Each of the 15 hafnium vacancies in crystals that contain nitrogen in the table has its outward shift of the neighbours and defect formation energy listed, as calculated with PET-OMAD-S in UPET.

```
crystal    crystal structure                                      defect  mean outward shift of neighbours (Å)  defect formation energy (eV)
Hf5CN4                  R-3m  Hf vacancy (site 3 of 3), cell of 29 atoms                                   0.1                         5.052
ZrHfTiN3                P3m1                Hf vacancy, cell of 23 atoms                                   0.1                         3.318
HfNbCN                   R3m                Hf vacancy, cell of 27 atoms                                   0.1                         4.638
ZrHf4NbN6               P3m1  Hf vacancy (site 4 of 4), cell of 35 atoms                                   0.1                         2.529
ZrHfMoN3                P3m1  Hf vacancy (site 1 of 2), cell of 47 atoms                                   0.1                         2.938
Hf5C3N2                 R-3m  Hf vacancy (next to 6 N), cell of 29 atoms                                   0.1                         3.510
HfMoN2                 P-6m2                Hf vacancy, cell of 31 atoms                                   0.0                         3.198
HfTi2N3                P-3m1                Hf vacancy, cell of 23 atoms                                   0.1                         2.931
HfTi3CN                 Amm2                Hf vacancy, cell of 23 atoms                                   0.1                         4.323
ZrHfN2                 P-6m2                Hf vacancy, cell of 35 atoms                                   0.1                         4.803
ZrHf4N5                 R-3m  Hf vacancy (site 1 of 2), cell of 29 atoms                                   0.1                         2.388
Hf2Ti2C3N               R-3m                Hf vacancy, cell of 31 atoms                                   0.1                         8.553
ZrHfTi2N4               C2/m                Hf vacancy, cell of 31 atoms                                   0.1                         2.924
ZrHfCN                   R3m                Hf vacancy, cell of 27 atoms                                   0.1                         6.039
ZrHf3N4                 Pmmm  Hf vacancy (site 1 of 2), cell of 31 atoms                                   0.1                         2.545
```

We see no clear relation between the outward shift of the neighbours and the defect formation energy here. No crystal here exceeds the defect formation energy of the Hf vacancy in Hf2Ti2C3N, which is 8.553 eV, and none falls below that of the Hf vacancy in ZrHf4N5, which is 2.388 eV. A mean defect formation energy of 5.353 eV holds for the 6 crystals that contain carbon, compared with 3.064 eV for the others.

The defect energies are for neutral defects, with atoms exchanged with the pure elements.